Maximum gap near the Fermi level and distance to the site's neighbours for point defects in crystals that contain indium

For 11 point defects in crystals that contain indium, VASP calculations at the HSE06 level give the maximum gap near the Fermi level and distance to the site's neighbours shown below.

```
crystal     crystal structure                      defect  max. gap near the Fermi level (eV)  mean distance to neighbours (Å)
Sc2GaIn2N5                R3m                     6.67% C                                1.59                            2.276
AgInTe2                 P-4m2  Ga-doped, cell of 32 atoms                                0.74                            2.664
TaInO4                   P2/c  Zn-doped, cell of 24 atoms                                4.80                            2.129
InAs              zinc blende                      3.7% B                                0.51                            2.204
InCuO2                   R-3m                     12.5% S                                1.75                            2.129
AlInAs2                  P3m1  Mg-doped, cell of 36 atoms                                1.31                            2.599
In2Ge2O7                 C2/m                      25% Si                                4.08                            1.637
InAgSe2                 I-42d   S-doped, cell of 40 atoms                                1.08                            2.533
In2O3                    R-3c                      25% Au                                1.59                            2.210
InCuTe2                 I-42d                    12.5% Bi                                0.35                            2.769
InSb                 wurtzite                    12.5% Cd                                0.26                            2.806
```

The distance to the site's neighbours is largest for InSb with 12.5% Cd, at 2.806 Å, and smallest for In2Ge2O7 with 25% Si, at 1.637 Å. Crystals with a larger distance to the site's neighbours mostly have a smaller maximum gap near the Fermi level. Mg-doped AlInAs2 and InAs with 3.7% B break the pattern. The distance to the site's neighbours of Mg-doped AlInAs2 is larger (2.599 Å against 2.204 Å), but its maximum gap near the Fermi level is larger (1.31 eV against 0.51 eV). The 4 crystals that contain oxygen have a mean distance to the site's neighbours of 2.026 Å. The others average 2.550 Å.